Calculated values of the Poisson's ratio, Debye temperature, volume per atom and band gap are reported for 9 crystals that contain tantalum. The unnamed code was used throughout, with r2SCAN+rVV10 as the method.

```
crystal             Poisson's ratio  elastic Debye temperature (K)  volume per atom (Å³)  band gap (eV)
TaSe2 (Pa-3)                 0.3412                         263.08                  21.3            0.0
TaB2 (P6_3/mmc)              0.1736                         713.04                   9.7            0.0
TaIr3 (Cu3Au type)           0.2317                         446.83                  14.7            0.0
TaAlPb2O6 (Fm-3m)            0.2751                         468.58                  12.0            3.2
Ba2TaAlO6 (Fm-3m)            0.2502                         538.99                  12.6            4.1
TaCu3S4 (P-43m)              0.2445                         284.02                  20.2            2.1
ScTaO4 (Pnc2)                0.3161                         497.71                  11.6            4.1
TaCu3Te4 (P-43m)             0.2312                         209.37                  25.7            1.3
TaCu3Se4 (P-43m)             0.2410                         235.70                  22.1            1.7
```

- On the whole, crystals with a larger volume per atom are found to have a lower Debye temperature.
- A deviation is observed for Ba2TaAlO6 compared with TaAlPb2O6. Its volume per atom is larger (12.6 Å³ against 12.0 Å³), but its Debye temperature (538.99 K) is higher than that of TaAlPb2O6 (468.58 K).
- In the series TaCu3S4 284.02 K, TaCu3Se4 235.70 K, TaCu3Te4 209.37 K, only one element changes, moving down a group of the periodic table, and the Debye temperature decreases at each step.
- Of all entries, TaB2 shows the highest Debye temperature (713.04 K) and TaCu3Te4 the lowest (209.37 K).
- For the 3 crystals that contain copper, the Debye temperature averages 243.03 K, against 488.04 K for all other entries.